For each of 9 crystals that contain iridium, the table gives Young's modulus and maximum zone-centre phonon frequency without LO shift. These are SevenNet-0 results obtained with SevenNet 0.13.0.

<table>
<tr><th>crystal</th><th>Young's modulus (GPa)</th><th>max. phonon at Γ, no LO shift (cm⁻¹)</th></tr>
<tr><td>TiIr3O8 (Cmmm)</td><td>184</td><td>689.96</td></tr>
<tr><td>Co2RhIr (R-3m)</td><td>177</td><td>238.90</td></tr>
<tr><td>Li2IrReO6 (R3)</td><td>163</td><td>731.40</td></tr>
<tr><td>Li2IrOsO6 (R-3)</td><td>137</td><td>668.52</td></tr>
<tr><td>V5Ir (Cmmm)</td><td>133</td><td>231.77</td></tr>
<tr><td>HfNiIrSi2 (I-4m2)</td><td>103</td><td>525.13</td></tr>
<tr><td>Co3IrSiGe (Pm)</td><td>98</td><td>388.89</td></tr>
<tr><td>AlIr (CsCl type)</td><td>86</td><td>186.87</td></tr>
<tr><td>KInIr (half-Heusler)</td><td>55</td><td>168.66</td></tr>
</table>

Maximum zone-centre phonon frequency without LO shift ranges from 168.66 cm⁻¹ for KInIr to 731.40 cm⁻¹ for Li2IrReO6. Crystals with a higher Young's modulus mostly have a higher maximum zone-centre phonon frequency without LO shift as well. Against the tendency: Young's modulus 177 GPa for Co2RhIr and 137 GPa for Li2IrOsO6, maximum zone-centre phonon frequency without LO shift 238.90 cm⁻¹ and 668.52 cm⁻¹. The maximum zone-centre phonon frequency without LO shift of Co2RhIr is thus lower despite its higher Young's modulus. The mean maximum zone-centre phonon frequency without LO shift is 696.63 cm⁻¹ among the 3 crystals that contain oxygen and 290.04 cm⁻¹ among the others.